### Calculated density, density of states near the Fermi level and mean nearest-neighbour distance, crystals of three elements

This entry records the density, density of states near the Fermi level and mean nearest-neighbour distance of 11 crystals of three elements. The values came from PBEsol calculations run in GPAW 26.7.0. Mean atomic masses were taken from the formulas, not from the calculations.

```
crystal   structure  density (g/cm³)  DOS within 0.2 eV of the Fermi level (states/eV per atom)  mean nearest-neighbour distance (Å)  mean atomic mass (u)
CrMoC2         Pmm2             7.79                                                       0.28                                 2.08                  43.0
Sr2HgH6      I4/mmm             5.64                                                       0.05                                 2.15                  42.4
WMo3N4         C2/m            11.17                                                       0.44                                 2.15                  66.0
ZrHfC2     I4_1/amd             9.76                                                       0.14                                 2.31                  73.4
TaNbCo6       P-6m2            11.23                                                       0.94                                 2.46                  78.4
AlCo2Pt        Pmmm            11.45                                                       1.17                                 2.51                  85.0
CaCu2Si2     I4/mmm             4.68                                                       0.30                                 2.51                  44.7
Ta2AsP        P-6m2            11.92                                                       0.15                                 2.54                 116.9
ZrWSi          Ima2            10.29                                                       0.54                                 2.61                 101.0
Ta2ReW3        Cmm2            18.93                                                       0.53                                 2.71                 183.3
Sc2AlBi3      P-6m2             7.75                                                       0.36                                 2.96                 124.0
```

The table showed a tendency for the mean atomic mass to be higher in crystals whose mean nearest-neighbour distance was larger. CaCu2Si2 and ZrHfC2 were one exception. Although CaCu2Si2 had the larger mean nearest-neighbour distance (2.51 Å, against 2.31 Å for ZrHfC2), its mean atomic mass of 44.7 u was lower than the 73.4 u of ZrHfC2. CaCu2Si2 and Ta2AsP had nearly the same mean nearest-neighbour distance (2.51 Å and 2.54 Å) but clearly different values of mean atomic mass (44.7 u and 116.9 u). Sc2AlBi3 came out with the largest mean nearest-neighbour distance (2.96 Å), while CrMoC2 had the smallest mean nearest-neighbour distance (2.08 Å).